**On the minimum direct gaps of crystals that contain gallium**

Calculations with VASP at the HSEsol level furnish the minimum direct gaps of the 20 crystals that contain gallium collected in the following table. The crystal structures had previously been relaxed with r2SCAN. The column giving the mean atomic mass is derived from the formula, not from the calculations.

| crystal | structure | minimum direct gap (eV) | mean atomic mass (u) |
|---|---|---|---|
| Ga5As3P2 | Imm2 | 1.81 | 63.53 |
| AlGa4P5 | R3m | 2.61 | 46.07 |
| Ga2TeSe2 | P1 | 1.92 | 85.00 |
| Sc2GaInSe6 | R3 | 1.62 | 74.83 |
| GaIn3Te4 | I422 | 0.52 | 115.57 |
| GaN | rock salt | 4.09 | 41.87 |
| Y3Sc2Ga3N8 | Cm | 2.47 | 42.37 |
| VGaO4 | Cmmm | 1.69 | 30.78 |
| GaIn3Te2Se2 | F222 | 0.40 | 103.42 |
| GaAlP2 | I-42d | 2.19 | 39.66 |
| AlGaSbAs | Pmm2 | 0.90 | 73.35 |
| Ba2TaGaO6 | Fm-3m | 5.40 | 62.13 |
| ScGa2InN4 | P4mm | 2.10 | 44.41 |
| AlGa2In3As6 | Cm | 0.76 | 80.03 |
| Sc2GaInO6 | R3 | 4.80 | 37.04 |
| Ga2Se2S | Cm | 1.63 | 65.89 |
| AlGaBN3 | P3m1 | 4.74 | 24.92 |
| AlGa2In3Sb6 | Cm | 0.41 | 103.45 |
| Sc3GaIn4N8 | P3m1 | 1.77 | 48.50 |
| Al2Ga3InP6 | P3m1 | 1.79 | 46.98 |

The minimum direct gap ranges from 0.40 eV for GaIn3Te2Se2 to 5.40 eV for Ba2TaGaO6. The mean atomic mass and the minimum direct gap broadly move in opposite directions: where the one is higher, the other is usually smaller. The tendency does not hold for Ba2TaGaO6 and VGaO4. Although the mean atomic mass of Ba2TaGaO6 is higher (62.13 u as against 30.78 u), its minimum direct gap of 5.40 eV is larger than the 1.69 eV of VGaO4. A mean minimum direct gap of 3.96 eV is found for the 3 crystals that contain oxygen, and one of 1.87 eV for the remaining crystals.